### Computed mean nearest-neighbour distance and lattice parameter c for a set of crystals of the WC type that contain platinum

This data set lists the mean nearest-neighbour distance and lattice parameter c of 6 crystals of the WC type that contain platinum, all calculated with PET-OMat-S in UPET 0.3.1.

| crystal | mean nearest-neighbour distance (Å) | c (Å) |
|---|---|---|
| AgPt | 2.8144 | 4.7914 |
| AuPt | 2.8404 | 4.7852 |
| FePt | 2.6866 | 4.3533 |
| CuPt | 2.6784 | 4.3339 |
| CoPt | 2.6429 | 4.2571 |
| NiPt | 2.6412 | 4.2564 |

The lattice parameters c and mean nearest-neighbour distances in the table broadly rise together, so that a crystal with a larger lattice parameter c usually also has a larger mean nearest-neighbour distance. Set against AuPt, AgPt breaks the pattern: with 4.7914 Å its lattice parameter c is larger than the 4.7852 Å of AuPt, but with 2.8144 Å its mean nearest-neighbour distance is smaller than the 2.8404 Å of AuPt. Among the crystals listed, the largest mean nearest-neighbour distance belongs to AuPt (2.8404 Å) and the smallest mean nearest-neighbour distance to NiPt (2.6412 Å).